The table lists Poisson's ratio and elastic constant C44 for 12 crystals of space group R3 that contain oxygen. I calculated all values with MACE-MPA-0 in MACE.

```
crystal         Poisson's ratio  C44 (GPa)
GaCuSi2O6                0.3821         12
Ti3CuAgP6TeO24           0.3315         26
Ti2MnZnO6                0.3527         40
Hf2AlCuO6                0.3220         59
Y2ScInO6                 0.3094         64
Li2TaNbO6                0.2350         64
Y3AlO6                   0.3030         71
Mn2NiSnO6                0.3234         71
LuYSc2O6                 0.2911         77
Mg2TiSiO6                0.2659         77
Cr3FeO6                  0.2558         87
AlGa3O6                  0.2944         87
```

- 3 crystals contain copper. Their elastic constant C44 averages 32 GPa, against 71 GPa for the remaining ones.
- Crystals with a higher elastic constant C44 mostly have a lower Poisson's ratio.
- One exception: AlGa3O6 has a higher elastic constant C44 than Li2TaNbO6, 87 GPa against 64 GPa, but its Poisson's ratio is higher, 0.2944 against 0.2350.